Calculated minimum optical phonon frequency and effective electron mass of crystals of space group P-3m1

Calculated values of minimum optical phonon frequency and effective electron mass for 14 crystals of space group P-3m1 are collected in the table. All calculations used r2SCAN+rVV10 and were run in the unnamed code.

```
crystal,min. optical phonon at Γ (cm⁻¹),electron mass (mₑ)
YSc2N3,151.7,0.22
YAl2N3,143.6,0.38
YIn2N3,103.9,0.15
AlGaCu2O4,62.0,0.57
ScAlCu2O4,60.3,0.63
AlInCu2O4,51.0,0.55
PtSnS4,27.9,0.45
Pt2SnS6,24.4,0.57
Sc4GeTe7,15.8,0.66
HfSeS,15.5,0.53
SnPb2I6,13.2,0.37
Zr2Hf3Se10,12.5,0.52
Sc2Ge2Se5,-39.1,0.28
YGa2N3,-112.0,0.34
```

Among these crystals, the effective electron mass is largest for Sc4GeTe7 (0.66 mₑ) and smallest for YIn2N3 (0.15 mₑ). Knowing the minimum optical phonon frequency of a crystal in this set says little about its effective electron mass. The crystals YAl2N3 0.38 mₑ, YGa2N3 0.34 mₑ, YIn2N3 0.15 mₑ differ only in one element, taken from successive rows of the same group, and their effective electron mass decreases throughout.

Negative entries in the phonon table denote imaginary frequencies. Any such entry indicates that the structure is unstable in the given form.